### Calculated maximum atomic spin moment and formation energy of crystals of space group C2/m

This data set lists the maximum atomic spin moment and formation energy of 9 crystals of space group C2/m. All values were calculated with PBEsol in VASP.

```
crystal	max. spin moment of an atom (μB)	formation energy (eV/atom)
Mn2FeCo5	2.614	0.099
Fe3Pd	2.659	0.099
Fe2Ni5	2.608	-0.040
MnCo3Ni2Pt2	3.103	-0.057
Mg2MnB6	2.331	-0.154
TaVSe5	0.506	-0.176
Li2FeCoO4	0.989	-1.617
HfRuSn2O6	1.236	-1.793
HfTi2MoO8	1.294	-2.919
```

Crystals with a larger maximum atomic spin moment generally also have a higher formation energy, although the pattern is not without exceptions. HfTi2MoO8 and TaVSe5 go against this tendency. The maximum atomic spin moment of HfTi2MoO8 is larger (1.294 μB compared with 0.506 μB), but its formation energy, at −2.919 eV/atom, is lower than the −0.176 eV/atom of TaVSe5. MnCo3Ni2Pt2 and Mn2FeCo5 also run against the trend. At 3.103 μB, the maximum atomic spin moment of MnCo3Ni2Pt2 is larger than that of Mn2FeCo5, which is 2.614 μB. Even so, MnCo3Ni2Pt2 has the lower formation energy: −0.057 eV/atom, compared with 0.099 eV/atom for Mn2FeCo5. Averaged over the 3 entries that contain oxygen, the formation energy is −2.110 eV/atom, compared with −0.038 eV/atom for the rest.